# Crystals of space group P-3m1: density, minimum optical phonon frequency and volume per atom

For 7 crystals of space group P-3m1, the density, minimum optical phonon frequency and volume per atom listed here come from calculations with LDA, carried out in CP2K. The mean atomic mass listed in the table is not a result of the calculations. It follows directly from the chemical formula.

```
crystal  density (g/cm³)  mean atomic mass (u)  min. optical phonon at Γ (cm⁻¹)  volume per atom (Å³)
Sc2InN3              6.0                    41                            122.5                11.381
Ge3Sn                5.7                    84                             40.3                24.513
Sc2GaN3              5.4                    34                            117.3                10.334
SiGe3                4.8                    61                             52.8                21.165
Sc2AlN3              4.4                    26                            190.8                 9.949
Sc2BN3               4.4                    24                           -509.0                 8.983
Si5Ge                3.0                    36                             56.8                19.882
```

Comparing the minimum optical phonon frequency with the volume per atom reveals no obvious pattern among these crystals. Wherever the phonon frequencies in the table drop below zero, the negative value marks an imaginary frequency, so the structure in this form is not a stable one.